The values in the table were not taken from experiment but calculated with r2SCAN in VASP: they gave the maximum atomic spin moments of 19 crystals of space group Imma. The structures used here had first been relaxed with a different method, PBE+U. The mean atomic mass in the table was not a result of the calculations but followed directly from the formula.

| crystal | mean atomic mass (u) | max. spin moment of an atom (μB) |
|---|---|---|
| VZn2O4 | 35.1 | 1.0 |
| HfNiAgO4 | 58.4 | 1.3 |
| ScNiAg2F7 | 41.1 | 1.8 |
| VCoSnO4 | 41.8 | 2.5 |
| CsCoPtF6 | 55.7 | 2.8 |
| KMgCrF6 | 25.5 | 2.9 |
| CsMgCrF6 | 35.9 | 2.9 |
| CsCoCuF6 | 41.0 | 3.1 |
| CsScFeF6 | 38.6 | 3.7 |
| In2FeO4 | 49.9 | 3.7 |
| Y2MnSbO7 | 42.4 | 3.8 |
| Ba2AlFeO5 | 48.6 | 4.0 |
| RbCdFeF6 | 40.9 | 4.3 |
| Mn3NiSn2O8 | 42.1 | 4.5 |
| Mn3FeGe2O8 | 35.3 | 4.5 |
| Mn3NiSi2O8 | 29.1 | 4.5 |
| CsMnPtF5 | 59.7 | 4.6 |
| CsMn2F5 | 42.2 | 4.6 |
| BaMn2AgF7 | 44.4 | 4.6 |

- With a mean atomic mass of 35.1 u, VZn2O4 was close to Mn3FeGe2O8 at 35.3 u. Their maximum atomic spin moments, however, were clearly apart, at 1.0 μB and 4.5 μB.
- Sorting the crystals by mean atomic mass left their maximum atomic spin moment values in no recognisable order.
- For the 7 entries that contain manganese, the mean maximum atomic spin moment came to 4.4 μB, whereas the other entries gave 2.8 μB.

The calculations said nothing about whether every one of these crystals can be synthesised. Some are known only as predictions.